Calculated mean nearest-neighbour distance and maximum atomic spin moment of crystals of four elements

Here the calculated mean nearest-neighbour distance and maximum atomic spin moment are shown for 9 crystals of four elements. The values come from PBE calculations carried out in VASP.

```
crystal	mean nearest-neighbour distance (Å)	max. spin moment of an atom (μB)
ZnCdNi4O8 (I-4m2)	1.9643	0.8
Pt2RhIrO8 (Immm)	1.9891	0.2
La2AlFeO6 (Fm-3m)	2.0558	0.9
AlFe6SbN2 (Fm-3m)	2.0868	1.8
Na2FeCoO4 (P-3m1)	2.1008	3.9
Fe5Co2Ni2Pd (P4/mmm)	2.4792	2.9
MnCoNiPd (Pmm2)	2.5004	3.5
Sr2CoWS6 (Fm-3m)	2.5302	1.2
MnCoNi3Pt3 (P-4m2)	2.5919	3.7
```

The largest mean nearest-neighbour distance in the table belongs to MnCoNi3Pt3 (2.5919 Å), and the smallest to ZnCdNi4O8 (1.9643 Å). The maximum atomic spin moment mostly follows the mean nearest-neighbour distance, so that a larger mean nearest-neighbour distance tends to come with a larger maximum atomic spin moment. Na2FeCoO4 and Sr2CoWS6 are one counterexample. The mean nearest-neighbour distance of Sr2CoWS6 (2.5302 Å) is larger than that of Na2FeCoO4 (2.1008 Å), but the maximum atomic spin moment of Sr2CoWS6 (1.2 μB) is smaller than that of Na2FeCoO4 (3.9 μB).